A survey of maximum zone-centre phonon frequency without LO shift, minimum optical phonon frequency and lattice parameter a in crystals of space group P2/m that contain ruthenium

Using SevenNet with SevenNet-0, the maximum zone-centre phonon frequency without LO shift, minimum optical phonon frequency and lattice parameter a were calculated for 6 crystals of space group P2/m that contain ruthenium, and the results are gathered in the table.

| crystal | max. phonon at Γ, no LO shift (cm⁻¹) | min. optical phonon at Γ (cm⁻¹) | a (Å) |
|---|---|---|---|
| TiIrRu2O8 | 711.51 | −95 | 4.56 |
| Al6Cu4IrRu | 433.67 | −72 | 4.88 |
| Al6CoCu4Ru | 432.37 | −60 | 4.79 |
| Al6NiCu4Ru | 430.89 | −64 | 4.81 |
| Al3Co2CuRu2 | 346.81 | 90 | 5.88 |
| Al5Co2Ru3 | 339.10 | 93 | 6.58 |

At one end of the range sits Al5Co2Ru3, with a lattice parameter a of 6.58 Å. At the other end is TiIrRu2O8, with 4.56 Å. There is a general trend for the lattice parameter a to be smaller where the maximum zone-centre phonon frequency without LO shift is higher. Not every crystal follows this pattern. Compare Al6Cu4IrRu and Al6CoCu4Ru, whose maximum zone-centre phonon frequency without LO shift values are 433.67 cm⁻¹ and 432.37 cm⁻¹, respectively. Although the maximum zone-centre phonon frequency without LO shift of Al6Cu4IrRu is higher, its lattice parameter a (4.88 Å) is larger than that of Al6CoCu4Ru (4.79 Å). On average, the lattice parameter a comes to 5.75 Å for the 3 crystals that contain cobalt and to 4.75 Å for the others. A word on reading the phonon table: a negative entry is how an imaginary frequency is reported, and it tells us the structure is not stable as given.